Calculations with r2SCAN in VASP supplied the maximum atomic spin moment and density of states near the Fermi level of the 14 point defects in crystals that contain cobalt shown in the table. The crystal structures were relaxed beforehand with PBEsol.

| crystal | crystal structure | defect | max. spin moment of an atom (μB) | DOS within 0.4 eV of the Fermi level (states/eV per atom) |
|---|---|---|---|---|
| Al3CoNiIr | P4mm | Co vacancy, cell of 23 atoms | 0.70 | 0.324 |
| NbCo2Ni | P4/mmm | 25% Zr | 0.74 | 0.406 |
| ZrCoNiSi2 | I-4m2 | Ta-doped, cell of 25 atoms | 0.82 | 0.442 |
| TiAlCo2 | Heusler | Ni-doped, cell of 32 atoms | 0.90 | 0.327 |
| Al4Co2CuIr | R-3m | Au-doped, cell of 32 atoms | 1.15 | 0.327 |
| Co2AuSn | Pmmm | 25% In, +1% biaxial strain in the (100) plane | 1.27 | 0.777 |
| Ti3CoCuRu | P4mm | V-doped, cell of 24 atoms | 1.37 | 0.743 |
| TiAlCoPt | Pmmm | 25% Ni | 1.41 | 0.460 |
| TaCo4Mo | F-43m | Co-on-Mo antisite, cell of 24 atoms | 1.69 | 1.077 |
| CoNiCu | P3m1 | 25% Li | 1.94 | 0.846 |
| Co2Cu | P-3m1 | 12.5% Fe | 2.82 | 0.658 |
| FeCoPd | Imm2 | Fe-on-Co antisite, cell of 27 atoms | 3.02 | 0.757 |
| FeCo3Ni3Pt | Pmm2 | 16.7% Ir | 3.04 | 0.925 |
| MnGaCo2 | Heusler | Co vacancy, cell of 31 atoms | 3.27 | 0.759 |

The density of states near the Fermi level is highest for the Co-on-Mo antisite in TaCo4Mo, with 1.077 states/eV per atom, and lowest for the Co vacancy in Al3CoNiIr, with 0.324 states/eV per atom. In most pairs of crystals, the one whose density of states near the Fermi level is higher also has the larger maximum atomic spin moment. Co2AuSn with 25% In has a higher density of states near the Fermi level than Co2Cu with 12.5% Fe (0.777 states/eV per atom against 0.658 states/eV per atom), yet its maximum atomic spin moment is smaller, at 1.27 μB against 2.82 μB. The density of states near the Fermi level hardly distinguishes V-doped Ti3CoCuRu from the Fe-on-Co antisite in FeCoPd, at 0.743 states/eV per atom and 0.757 states/eV per atom, whereas the maximum atomic spin moment differs clearly: 1.37 μB against 3.02 μB. The mean density of states near the Fermi level is 0.360 states/eV per atom for the 4 crystals that contain aluminium and 0.739 states/eV per atom for all other crystals in the table.